Calculations with RPBE in GPAW 26.7.0 provided the work function and density of states near the Fermi level of the 9 films that contain arsenic collected in the following table. Prior to these calculations, the structures were relaxed with PBEsol.

| crystal | crystal structure | film | work function (eV) | DOS within 0.2 eV of the Fermi level (states/eV per atom) |
|---|---|---|---|---|
| NbMoAs2(10-10) | P-3m1 | 8.6 Å | 4.45 | 0.76 |
| KFe2As2(101) | I4/mmm | 7.1 Å | 3.86 | 0.75 |
| Nb2AsP(010) | Imm2 | 8.5 Å | 4.41 | 0.70 |
| In6Sb4As5P5(11-20) | – | 10 Å, Sb at the surface | 4.34 | 0.66 |
| Ga4In6As5P5(11-20) | – | 10 Å, Ga at the surface | 4.64 | 0.55 |
| In2AsP(11-20) | – | 10 Å, In at the surface | 4.30 | 0.54 |
| Cu2AsBr(11-20) | P3m1 | 8.9 Å | 4.48 | 0.53 |
| Al4In6As5P5(11-20) | – | 10 Å, Al at the surface | 4.52 | 0.46 |
| W2MoSi5As(100) | – | 12 Å, As at the surface | 4.33 | 0.42 |

Among the crystals in the table, NbMoAs2(10-10) has the highest density of states near the Fermi level, at 0.76 states/eV per atom, and W2MoSi5As(100) has the lowest density of states near the Fermi level, at 0.42 states/eV per atom. The density of states near the Fermi level does not follow the work function in any recognizable way across the crystals listed. The crystals In6Sb4As5P5(11-20) and W2MoSi5As(100) are almost equal in work function (4.34 eV and 4.33 eV) but distinctly different in density of states near the Fermi level (0.66 states/eV per atom and 0.42 states/eV per atom).